The following table covers 16 crystals that contain nitrogen. It shows their calculated band gaps, obtained with HSE06 in VASP. Before these calculations, each structure had been relaxed with PBE. One column needs no calculation at all. The mean atomic mass comes straight from the chemical formula.

| crystal | mean atomic mass (u) | band gap (eV) |
|---|---|---|
| Zn4SiGe2SnN8 (P1) | 41.60 | 2.86 |
| Al3InN4 (P-43m) | 31.47 | 3.61 |
| Ge2SiN4 (P2_1/m) | 32.77 | 4.21 |
| YAl2InN4 (P3m1) | 39.21 | 2.47 |
| AlGa2N3 (P-3m1) | 34.74 | 2.77 |
| Sc2GaN3 (P-3m1) | 33.61 | 1.92 |
| Al3In3PN5 (P3m1) | 43.87 | 0.00 |
| InBPN (R3m) | 42.65 | 0.83 |
| Sr6GaN5 (P6_3/mcm) | 55.46 | 1.19 |
| Ba6Bi2PN (P-6m2) | 128.69 | 0.84 |
| Ga3AlN4 (P3m1) | 36.52 | 3.44 |
| Mg2SiSnN4 (I-4) | 31.43 | 3.27 |
| AlGaPN (Pmc2_1) | 35.42 | 1.50 |
| Li2ZrN2 (P-3m1) | 26.62 | 2.77 |
| Si3Ge3N8 (R3) | 29.59 | 4.26 |
| Al6Sb4AsN (P3m1) | 61.49 | 0.00 |

It helps to look at a subset. Among the crystals, 4 contain phosphorus. Their mean band gap is 0.79 eV, against 2.73 eV for the remaining ones. On the whole, a higher mean atomic mass goes with a smaller band gap in this table. A few crystals may not follow this. Zn4SiGe2SnN8 and Sc2GaN3 go against this tendency. Zn4SiGe2SnN8 has the higher mean atomic mass of the two (41.60 u and 33.61 u), but its band gap of 2.86 eV is larger than that of Sc2GaN3, which is 1.92 eV.